The table below lists the density, formation energy and volume per atom of 13 crystals that contain aluminium, calculated with MACE-MPA-0 in MACE.

\begin{tabular}{lrrrr}
\hline
crystal & structure & density (g/cm³) & formation energy (eV/atom) & volume per atom (Å³) \\
\hline
AlNO4 & P2\_1 & 2.49 & -1.1233 & 11.7 \\
ScAlN2 & R-3m & 4.16 & -1.5511 & 10.0 \\
ScAl4Ga2InO12 & Pm & 4.55 & -2.6721 & 10.9 \\
Al3GaIn2As6 & Cm & 4.54 & -0.3649 & 25.3 \\
AlGa2Sb3 & Imm2 & 4.94 & -0.1681 & 29.8 \\
CaAl2Ge2 & P-3m1 & 3.65 & -0.3929 & 21.8 \\
TaAl5 & P6\_322 & 5.56 & -0.1981 & 15.7 \\
AlNi2As & Pmc2\_1 & 6.66 & -0.3873 & 13.7 \\
Hf2Al3Ir & R-3m & 10.29 & -0.7026 & 16.9 \\
AlGaIn2AsN3 & Pm & 5.78 & -0.2945 & 15.9 \\
Nb3AlN4 & Pm-3m & 7.02 & -0.7900 & 10.7 \\
TaAl4W & Imma & 8.45 & -0.1068 & 15.5 \\
AlIn6As7 & Cm & 5.13 & -0.2704 & 28.7 \\
\hline
\end{tabular}

A larger volume per atom mostly went together with a higher formation energy. Al3GaIn2As6 and TaAl4W went against this trend. Al3GaIn2As6 had the larger volume per atom of the two (25.3 Å³ against 15.5 Å³), yet its formation energy was lower: -0.3649 eV/atom against -0.1068 eV/atom.

Similar volume per atom did not mean similar formation energy here: ScAl4Ga2InO12 and Nb3AlN4 had 10.9 Å³ and 10.7 Å³, but -2.6721 eV/atom and -0.7900 eV/atom. Of all entries, TaAl4W had the highest formation energy (-0.1068 eV/atom) and ScAl4Ga2InO12 the lowest (-2.6721 eV/atom).